Platinum vacancies: outward shift of the neighbours and maximum shift of a host atom

Below are EAM results for 12 platinum vacancies. The calculations were run in LAMMPS 22 Jul 2025 and give the outward shift of the neighbours and maximum shift of a host atom of each crystal.

| crystal | crystal structure | defect | mean outward shift of neighbours (Å) | max. shift of a host atom (Å) |
|---|---|---|---|---|
| CoCuPt2 | Pmmm | Pt vacancy, cell of 31 atoms | -0.1 | 0.121 |
| Fe3Ni5Pt4 | Cmmm | Pt vacancy, cell of 23 atoms | -0.1 | 0.107 |
| Fe3Pt | Cu3Au type | Pt vacancy, cell of 31 atoms | 0.0 | 0.067 |
| FePt3 | Cu3Au type | Pt vacancy, cell of 31 atoms | -0.1 | 0.071 |
| Pd3Pt | Cu3Au type | Pt vacancy, cell of 31 atoms | 0.0 | 0.035 |
| FeCo6Pt | P4/mmm | Pt vacancy, cell of 31 atoms | -0.1 | 0.057 |
| Al2Pt | antifluorite | Pt vacancy, cell of 47 atoms | -0.3 | 0.270 |
| Fe12PdPt3 | I4/mmm | Pt vacancy (site 1 of 2), cell of 31 atoms | 0.0 | 0.071 |
| Pt | fcc | Pt vacancy, cell of 26 atoms | 0.0 | 0.018 |
| Fe6NiPt | Fm-3m | Pt vacancy, cell of 31 atoms | 0.0 | 0.041 |
| CoNiPt2 | Cmmm | Pt vacancy (site 1 of 2), cell of 31 atoms | -0.1 | 0.081 |
| Au3Pt5 | I4/mmm | Pt vacancy (next to 4 Au and 8 Pt), cell of 31 atoms | 0.0 | 0.038 |

There is an inverse tendency between maximum shift of a host atom and outward shift of the neighbours. Crystals with a larger maximum shift of a host atom mostly show a smaller outward shift of the neighbours. An example against the trend is the Pt vacancy in Fe12PdPt3. Its maximum shift of a host atom of 0.071 Å exceeds the 0.057 Å of the Pt vacancy in FeCo6Pt. Its outward shift of the neighbours of 0.0 Å is nonetheless larger than that of the Pt vacancy in FeCo6Pt, which is -0.1 Å. The maximum shift of a host atom of the Pt vacancy in Al2Pt is the largest in this set, at 0.270 Å. At the other end, the Pt vacancy in Pt has a maximum shift of a host atom of 0.018 Å.